The table below lists density of states near the Fermi level, Fermi velocity and lattice parameter a for 8 crystals of space group Pmm2 that contain vanadium, calculated with PBE in the unnamed code.

| crystal | DOS within 0.2 eV of the Fermi level (states/eV per atom) | mean Fermi velocity (×10⁵ m/s) | a (Å) |
|---|---|---|---|
| VMoN2 | 0.493 | 3.76 | 2.742 |
| ScTa2V | 1.131 | 3.00 | 3.356 |
| VSnPbC | 0.637 | 2.91 | 3.185 |
| ZrVSnC | 0.784 | 2.63 | 3.093 |
| ZrVN2 | 0.639 | 2.34 | 2.800 |
| ScHf2V | 1.099 | 2.27 | 3.215 |
| ScZr2V | 1.182 | 2.21 | 3.267 |
| ScTi2V | 1.267 | 1.97 | 2.911 |

- Broadly, a higher Fermi velocity comes with a lower density of states near the Fermi level in this table, although the pattern is not strict.
- For ScTa2V and ZrVN2 the order is different: ScTa2V has the higher Fermi velocity (3.00 ×10⁵ m/s versus 2.34 ×10⁵ m/s), while its density of states near the Fermi level (1.131 states/eV per atom) is higher than that of ZrVN2 (0.639 states/eV per atom).
- ScTi2V has the highest density of states near the Fermi level here, at 1.267 states/eV per atom, and VMoN2 the lowest, at 0.493 states/eV per atom.